Lattice parameter b and lattice parameter a of crystals of space group P2/m that contain carbon

The table below holds 7 crystals of space group P2/m that contain carbon. Its columns give the lattice parameter b and lattice parameter a. The values come from calculations with LDA in VASP.

| crystal | b (Å) | a (Å) |
|---|---|---|
| TaNbC | 3.090 | 4.91 |
| ZrNbC | 3.221 | 5.20 |
| ReMoSe2C2 | 3.068 | 5.18 |
| ReMoTe2C2 | 3.151 | 5.55 |
| ReMoC2S2 | 3.015 | 4.91 |
| NbVC | 3.016 | 4.70 |
| NbCrC | 2.959 | 4.59 |

- The lattice parameter a is largest for ReMoTe2C2 (5.55 Å). It is smallest for NbCrC (4.59 Å).
- A larger lattice parameter a usually means a larger lattice parameter b in this table. The link is a tendency, not an exact one.
- ReMoSe2C2 and TaNbC do not fit the tendency. ReMoSe2C2 has a larger lattice parameter a (5.18 Å, against 4.91 Å for TaNbC). Its lattice parameter b is smaller all the same (3.068 Å, against 3.090 Å).
- The mean lattice parameter a is 5.21 Å for the 3 crystals that contain rhenium. It is 4.85 Å for the others.